Calculated values of electronic permittivity and elastic constant C44 for 15 crystals that contain magnesium are collected in the table. All calculations used PBEsol and were run in VASP.

\begin{tabular}{lrr}
\hline
crystal & electronic relative permittivity & C44 (GPa) \\
\hline
MgGeN2 (R-3m) & 6.227 & 131.4 \\
Mg3ZnO4 (Pm-3m) & 3.713 & 128.3 \\
MgHfO3 (R32) & 4.006 & 76.7 \\
Mg4TiN4 (P-43m) & 6.306 & 74.2 \\
Mg4TiSiO8 (P3m1) & 3.186 & 55.8 \\
MgZnSn2O6 (R3) & 4.305 & 50.7 \\
RbMgF3 (cubic perovskite) & 2.232 & 50.0 \\
SrMg2As2 (P-3m1) & 8.928 & 41.9 \\
MgSiS3 (R-3) & 7.397 & 38.5 \\
Na2MgF4 (I4/mmm) & 1.885 & 26.5 \\
Mg2AlCuSe4 (I-42m) & 6.272 & 25.0 \\
Mg3ZnSe4 (P-43m) & 5.295 & 24.5 \\
Mg3Zn2CdS6 (P3m1) & 5.066 & 17.1 \\
MgZnBeTe3 (P3m1) & 7.382 & 15.6 \\
Mg2SeS (R3m) & 4.441 & 14.0 \\
\hline
\end{tabular}

The elastic constant C44 and the electronic permittivity show no clear relation in this table. The 3 crystals that contain selenium have a mean elastic constant C44 of 21.2 GPa, the others one of 58.9 GPa. At the top of the elastic constant C44 scale stands MgGeN2 with 131.4 GPa, at the bottom Mg2SeS with 14.0 GPa.